### Crystals of space group C2/m, formation energy, density and mean nearest-neighbour distance

The 17 crystals of space group C2/m in the table are listed with their formation energy, density and mean nearest-neighbour distance. These were obtained from calculations with LDA in GPAW 26.7.0. Unlike the other columns, the mean atomic mass is fixed by the chemical formula.

| crystal | mean atomic mass (u) | formation energy (eV/atom) | density (g/cm³) | mean nearest-neighbour distance (Å) |
|---|---|---|---|---|
| TiO2 | 26.62 | -3.3870 | 3.8 | 1.84 |
| CaHfH6 | 28.08 | -0.5559 | 6.3 | 1.97 |
| Li6H5F | 5.47 | -0.9533 | 1.2 | 1.97 |
| BaHfH6 | 40.23 | -0.4446 | 7.4 | 2.03 |
| Sc2InN3 | 41.13 | -1.5120 | 6.1 | 2.20 |
| Hf3TiSe8 | 101.26 | -1.1556 | 7.4 | 2.55 |
| NbAs2 | 80.92 | -0.6069 | 7.7 | 2.58 |
| ZrHf3Se8 | 104.87 | -1.2148 | 7.4 | 2.60 |
| TaMnGe4 | 87.73 | -0.1054 | 10.2 | 2.60 |
| Hf3SnSe8 | 107.16 | -0.9382 | 7.4 | 2.60 |
| NbAl6Co | 39.22 | -0.2722 | 4.6 | 2.61 |
| TiMo7 | 89.94 | -0.1080 | 10.0 | 2.67 |
| Nb2W2Mo | 129.89 | -0.0708 | 13.6 | 2.69 |
| KYAl8 | 34.39 | -0.1146 | 2.8 | 2.70 |
| RbYAl8 | 39.02 | -0.0930 | 3.1 | 2.71 |
| CsYAl8 | 43.77 | -0.0695 | 3.4 | 2.73 |
| Pb4Te2SeS | 149.38 | -0.4510 | 8.6 | 3.01 |

Highest value of mean nearest-neighbour distance: Pb4Te2SeS, 3.01 Å. Lowest value: TiO2, 1.84 Å. Crystals with a higher formation energy mostly have a larger mean nearest-neighbour distance as well. Compare CaHfH6 with ZrHf3Se8: the formation energy is -0.5559 eV/atom and -1.2148 eV/atom, so CaHfH6 has the higher formation energy. The mean nearest-neighbour distance of CaHfH6 (1.97 Å) is nevertheless smaller than that of ZrHf3Se8 (2.60 Å). With LDA, calculated volumes tend to be slightly too small. The densities are correspondingly slightly too high.